The following data cover 6 crystals that contain oxygen. Their maximum atomic spin moment and effective electron mass were calculated with revTPSS, using VASP. All crystal structures were relaxed beforehand with PBE. The mean atomic mass requires no calculation, being determined by the formula.

\begin{tabular}{lrrr}
\hline
crystal & mean atomic mass (u) & max. spin moment of an atom (μB) & electron mass (mₑ) \\
\hline
Li2V3MnO8 (R3m) & 24.97 & 4.212 & 1.89 \\
MnSiCO (Cm) & 27.76 & 4.151 & 1.25 \\
CaMn2O4 (Fddd) & 30.56 & 3.561 & 1.26 \\
HfTi2VO8 (Pm) & 37.76 & 0.906 & 1.77 \\
Mn2CdO4 (Fddd) & 40.90 & 3.622 & 0.87 \\
LaCrO3 (cubic perovskite) & 47.78 & 2.664 & 0.64 \\
\hline
\end{tabular}

There is a general tendency for a larger maximum atomic spin moment to be accompanied by a lower mean atomic mass. Mn2CdO4 is an exception: its maximum atomic spin moment is larger than that of CaMn2O4 (3.622 μB against 3.561 μB), yet its mean atomic mass is higher (40.90 u against 30.56 u). The values of maximum atomic spin moment span the interval between HfTi2VO8, with 0.906 μB, and Li2V3MnO8, with 4.212 μB.